Listed below are the calculated formation energy and minimum direct gap of 6 crystals that contain oxygen. All values come from PBEsol calculations carried out in Quantum ESPRESSO 7.5.

| crystal | structure | formation energy (eV/atom) | minimum direct gap (eV) |
|---|---|---|---|
| Ba2HgO3 | C2/c | -1.89 | 1.28 |
| ZrTiPb2O6 | Imm2 | -2.45 | 2.75 |
| Sc2Al3In3O12 | R3 | -2.63 | 3.12 |
| NbPO5 | P4/nmm | -2.56 | 3.59 |
| Zr4HfO10 | R-3m | -3.52 | 3.74 |
| BaNa2MgP2O8 | P-3m1 | -2.65 | 5.00 |

- On the whole, a larger minimum direct gap goes together with a lower formation energy in this table.
- One exception concerns NbPO5 and Sc2Al3In3O12. The minimum direct gap is larger for NbPO5 (3.59 eV) than for Sc2Al3In3O12 (3.12 eV), while the formation energy of NbPO5, at -2.56 eV/atom, is higher than that of Sc2Al3In3O12, at -2.63 eV/atom.
- The largest minimum direct gap in the table belongs to BaNa2MgP2O8, at 5.00 eV, and the smallest to Ba2HgO3, at 1.28 eV.